Table of maximum atomic spin moment and gap between filled and empty levels for point defects in crystals that contain oxygen

The table below gives the maximum atomic spin moment and gap between filled and empty levels of 8 point defects in crystals that contain oxygen, calculated with PBE+U in SIESTA 5.4.2. Before these calculations, the structures were relaxed with r2SCAN.

| crystal | crystal structure | defect | max. spin moment of an atom (μB) | gap between filled and empty levels (eV) |
|---|---|---|---|---|
| MgZnO2 | Pm | Cu-doped, cell of 24 atoms | 0.703 | 1.2 |
| HfVO4 | P2_1 | Li interstitial, cell of 25 atoms | 1.673 | 0.6 |
| TiO2 | Pbcn | N-doped, cell of 24 atoms | 0.768 | 1.0 |
| AlCuO2 | R-3m | Mn-doped, cell of 28 atoms | 4.204 | 0.4 |
| ZrHfTi2O8 | Cm | V-doped, cell of 36 atoms | 0.975 | 2.1 |
| LiVMnO4 | Cmcm | 4.17% N | 4.606 | 0.6 |
| ZrCrO3 | Pnma | 4.17% N | 3.641 | 0.0 |
| MnAgPO4 | P-1 | Si-doped, cell of 28 atoms | 4.610 | 0.0 |

The gap between filled and empty levels and the maximum atomic spin moment tend to move in opposite directions: crystals with a larger gap between filled and empty levels mostly show a smaller maximum atomic spin moment. An exception can be seen in LiVMnO4 with 4.17% N, whose gap between filled and empty levels (0.6 eV) is larger than that of ZrCrO3 with 4.17% N (0.0 eV), while its maximum atomic spin moment (4.606 μB) is larger than that of ZrCrO3 with 4.17% N (3.641 μB).